Table of mean nearest-neighbour distance, surface energy and density of states near the Fermi level for films with (0001) faces

We calculate the mean nearest-neighbour distance, surface energy and density of states near the Fermi level of 15 films with (0001) faces with r2SCAN in VASP 6.6.1, and the table below gives the results.

```
crystal        crystal structure    film  mean nearest-neighbour distance (Å)  surface energy (J/m²)  DOS within 0.2 eV of the Fermi level (states/eV per atom)
Sb(0001)                    R-3m  14.7 Å                               2.9287                   0.16                                                       0.10
HfCu2P2(0001)              P-3m1  18.2 Å                               2.3413                   0.68                                                       0.12
Cu3Sn(0001)             P6_3/mmc   8.5 Å                               2.6024                   1.02                                                       0.27
AgAu2(0001)            CdI2 type  21.1 Å                               2.8926                   0.74                                                       0.27
Ag3Sn(0001)             P6_3/mmc   9.5 Å                               2.9255                   0.66                                                       0.27
Ag(0001)                P6_3/mmc  16.4 Å                               2.8955                   0.91                                                       0.28
Cu(0001)                     hcp  22.7 Å                               2.5277                   1.56                                                       0.32
In(0001)                     hcp  15.8 Å                               3.2931                   0.36                                                       0.47
Zr3N2(0001)                 R-3c   5.2 Å                               2.1033                   2.55                                                       0.98
Hf(0001)                     hcp  15.0 Å                               3.0176                   1.95                                                       1.01
Ru(0001)                     hcp  10.7 Å                               2.5904                   2.84                                                       1.11
AlRh3(0001)             P6_3/mmc   6.5 Å                               2.6225                   2.00                                                       1.15
Sc3Al(0001)             P6_3/mmc   9.9 Å                               3.0195                   1.36                                                       1.45
Ti3Pb(0001)             P6_3/mmc   7.1 Å                               2.8872                   1.58                                                       1.69
Zr3Al(0001)             P6_3/mmc   5.0 Å                               2.9292                   1.77                                                       1.85
```

The surface energy ranges from 0.16 J/m² for Sb(0001) to 2.84 J/m² for Ru(0001). As a tendency, the table pairs a higher density of states near the Fermi level with a higher surface energy. In(0001) and Cu3Sn(0001) go against this tendency. The density of states near the Fermi level of In(0001) is higher (0.47 states/eV per atom against 0.27 states/eV per atom), yet its surface energy is lower (0.36 J/m² against 1.02 J/m²). We split the table into the 3 crystals that contain silver and the others. The mean surface energy is 0.77 J/m² for the first group and 1.49 J/m² for the second.